Calculated density of states near the Fermi level and substitution energy of point defects in crystals that contain titanium

The table below lists the density of states near the Fermi level and substitution energy of 8 point defects in crystals that contain titanium, all calculated with PBEsol in Quantum ESPRESSO 7.5.

| crystal | crystal structure | defect | DOS within 0.4 eV of the Fermi level (states/eV per atom) | substitution energy (eV) |
|---|---|---|---|---|
| Ti4Nb3Al9 | P4/mmm | Hf-doped, cell of 32 atoms | 0.626 | 0.30 |
| HfTiN | Cmmm | Nb-doped, cell of 24 atoms | 0.472 | 0.52 |
| Ti3InN4 | Pm-3m | C-doped, cell of 32 atoms | 0.428 | 1.52 |
| HfTiN2 | P4/mmm | Zr-doped, cell of 32 atoms | 0.388 | 0.12 |
| Ti4CN3 | R-3m | Cl-doped, cell of 32 atoms | 0.366 | 1.67 |
| La2TiMoN4 | P-6m2 | S-doped, cell of 32 atoms | 0.295 | 1.00 |
| TiC | rock salt | Mo-doped, cell of 32 atoms | 0.226 | 1.13 |
| Hf3TiC4 | Pm-3m | N-doped, cell of 32 atoms | 0.161 | -2.35 |

Looking down the density of states near the Fermi level column, the values run from 0.161 states/eV per atom for N-doped Hf3TiC4 up to 0.626 states/eV per atom for Hf-doped Ti4Nb3Al9. Knowing the density of states near the Fermi level of a crystal in this table tells us little about its substitution energy.

We treat the defects as neutral and quote their energies for exchange of atoms with the pure elements.